Lattice parameter a, formation energy and density of crystals of space group Fm-3m that contain oxygen

We start from a table of 13 crystals of space group Fm-3m that contain oxygen. The columns give the lattice parameter a, formation energy and density, which were obtained from SevenNet-l3i5 calculations run in SevenNet 0.13.0. Unlike the other columns, the mean atomic mass was not calculated with the method above but worked out from the formula.

| crystal | a (Å) | formation energy (eV/atom) | mean atomic mass (u) | density (g/cm³) |
|---|---|---|---|---|
| Sr2HfTiO6 | 8.0816 | −3.25 | 49.76 | 6.262 |
| KLaZr2O6 | 8.3708 | −3.03 | 45.64 | 5.169 |
| Ca2HfSnO6 | 8.1647 | −2.68 | 47.34 | 5.777 |
| Sr2ScReO6 | 8.1004 | −2.65 | 50.24 | 6.278 |
| Mg2HfTiO6 | 7.9108 | −2.55 | 37.10 | 4.977 |
| Mg2ZrTiO6 | 7.9692 | −2.45 | 28.37 | 3.723 |
| Li2TaNbO6 | 7.9470 | −2.44 | 38.37 | 5.078 |
| Ca2MgTeO6 | 7.8864 | −2.22 | 32.81 | 4.442 |
| YNbCd2O6 | 8.3850 | −1.86 | 50.26 | 5.663 |
| BaBiO3 | 8.8574 | −1.81 | 78.86 | 7.538 |
| BaSrRu2O6 | 8.0541 | −1.71 | 52.31 | 6.650 |
| NaLaRu2O6 | 7.8780 | −1.60 | 46.00 | 6.250 |
| Sc6In2O | 8.9971 | −1.00 | 57.26 | 4.700 |

Comparing the columns, crystals with a larger lattice parameter a mostly have a higher mean atomic mass as well. A departure from this is found for KLaZr2O6 and BaSrRu2O6. Although the lattice parameter a of KLaZr2O6 is larger (8.3708 Å versus 8.0541 Å), its mean atomic mass is lower (45.64 u versus 52.31 u). Among the crystals, 3 contain magnesium. Their lattice parameter a averages 7.9221 Å, and that of the other crystals averages 8.2836 Å.